Numerical results for point defects in crystals that contain germanium: maximum shift of a host atom, defect formation energy and outward shift of the neighbours

This table contains 9 point defects in crystals that contain germanium. For each, the maximum shift of a host atom, defect formation energy and outward shift of the neighbours were calculated with PET-OMat-S in UPET.

| crystal | crystal structure | defect | max. shift of a host atom (Å) | defect formation energy (eV) | mean outward shift of neighbours (Å) |
|---|---|---|---|---|---|
| ZrSi2Ge2SnN8 | Pm | Si-on-Ge antisite (site 2 of 2), cell of 28 atoms | 0.1 | -2.2 | -0.088 |
| Si3Ge2C | P3m1 | C-on-Ge antisite (site 1 of 2), cell of 24 atoms | 0.3 | 0.4 | -0.324 |
| Ge2TeSe2S | – | S-on-Ge antisite (next to 2 S and 4 Se), sheet, cell of 36 atoms | 0.2 | 1.7 | 0.018 |
| Ti3Ir3Si2Ge | P-6 | Si vacancy (next to 6 Ir and 3 Ti), cell of 26 atoms | 0.3 | 1.7 | -0.174 |
| Ge2SiN4 | Pm | Ge-on-Si antisite (site 2 of 2), cell of 28 atoms | 0.1 | 2.3 | 0.079 |
| Si5Ge8Sn3 | Cm | Sn vacancy (site 2 of 3), cell of 31 atoms | 0.6 | 2.4 | -0.355 |
| SiGe2 | P3m1 | Si vacancy (site 2 of 4), cell of 35 atoms | 0.6 | 2.4 | -0.261 |
| SiGe3 | P3m1 | Ge vacancy (site 9 of 9), cell of 35 atoms | 2.3 | 2.5 | -0.616 |
| SiGe | zinc blende | Si vacancy, cell of 53 atoms | 0.2 | 2.6 | -0.220 |

The outward shift of the neighbours is largest for the Ge-on-Si antisite in Ge2SiN4, at 0.079 Å, and smallest for the Ge vacancy in SiGe3, at -0.616 Å. In most cases, a larger outward shift of the neighbours goes with a smaller maximum shift of a host atom. The S-on-Ge antisite in Ge2TeSe2S and the Si-on-Ge antisite in ZrSi2Ge2SnN8 depart from this tendency. The outward shift of the neighbours of the S-on-Ge antisite in Ge2TeSe2S is larger (0.018 Å against -0.088 Å), but its maximum shift of a host atom is larger (0.2 Å against 0.1 Å).

The energies listed are for neutral defects, taking the pure elements as the source and sink of atoms.